### Comparing mean nearest-neighbour distance and density of states near the Fermi level across crystals of three elements

I calculated the mean nearest-neighbour distance and density of states near the Fermi level of 14 crystals of three elements with PBEsol. The program used was GPAW. The results are collected in the table.

| crystal | mean nearest-neighbour distance (Å) | DOS within 0.2 eV of the Fermi level (states/eV per atom) |
|---|---|---|
| NiBiO3 (R3c) | 2.02 | 0.49 |
| Al5CuAg4 (P-6m2) | 2.71 | 0.26 |
| Rh4AsP (R-3m) | 2.39 | 0.34 |
| Si2Ge3C (Cm) | 2.12 | 0.09 |
| Hf3NiSi4 (Pm) | 2.47 | 0.46 |
| LiSn2As2 (R-3m) | 2.71 | 0.30 |
| W3MoN4 (P-6m2) | 2.17 | 0.49 |
| Cu2AsBr (P3m1) | 2.33 | 0.33 |
| ZrWMo (Imma) | 2.82 | 0.50 |
| Zn4Se3S (Pm-3m) | 2.61 | 0.26 |
| TiTeO (P3m1) | 2.26 | 0.67 |
| CaRh2P2 (I4/mmm) | 2.46 | 0.57 |
| HfNbC2 (R-3m) | 2.25 | 0.31 |
| GaSn2Pb2 (P2/c) | 2.95 | 0.46 |

The highest density of states near the Fermi level in the table belongs to TiTeO (0.67 states/eV per atom). The lowest density of states near the Fermi level belongs to Si2Ge3C (0.09 states/eV per atom). The density of states near the Fermi level does not show a clear connection to the mean nearest-neighbour distance here.